Calculations with PBEsol in Quantum ESPRESSO provide the mean nearest-neighbour distance and density of states near the Fermi level of 10 films that contain tungsten, which are given in the table below.

| crystal | crystal structure | film | mean nearest-neighbour distance (Å) | DOS within 0.2 eV of the Fermi level (states/eV per atom) |
|---|---|---|---|---|
| TaW3(010) | Cmmm | 6.8 Å | 2.7090 | 0.86 |
| IrWO4(010) | Cmmm | 10.0 Å | 1.9575 | 0.42 |
| WSi2(001) | I4/mmm | 15.6 Å | 2.5659 | 0.38 |
| TaW(010) | Cmme | 6.9 Å | 2.7229 | 0.97 |
| Hf2W2N5(010) | C2/m | 4.3 Å | 2.0468 | 0.37 |
| WO2(001) | P4_2/mnm | 5.3 Å | 1.9059 | 0.19 |
| TaW2Mo(010) | – | 9 Å, Mo at the surface | 2.6786 | 0.70 |
| WMoO4(100) | Cmmm | 10.5 Å | 1.9419 | 0.41 |
| NbW(010) | Cmme | 9.1 Å | 2.7194 | 0.85 |
| W3Mo2(110) | C2/m | 12.6 Å | 2.6292 | 0.74 |

A tendency can be seen in the table: a higher density of states near the Fermi level mostly comes with a larger mean nearest-neighbour distance. Not every pair follows this pattern. For IrWO4(010) the density of states near the Fermi level is 0.42 states/eV per atom and for WSi2(001) it is 0.38 states/eV per atom, so IrWO4(010) has the higher density of states near the Fermi level, yet the mean nearest-neighbour distance of IrWO4(010), 1.9575 Å, is smaller than the 2.5659 Å of WSi2(001). Likewise, WMoO4(100) has a higher density of states near the Fermi level than Hf2W2N5(010), 0.41 states/eV per atom as opposed to 0.37 states/eV per atom, but its mean nearest-neighbour distance of 1.9419 Å is smaller than that of Hf2W2N5(010), which is 2.0468 Å.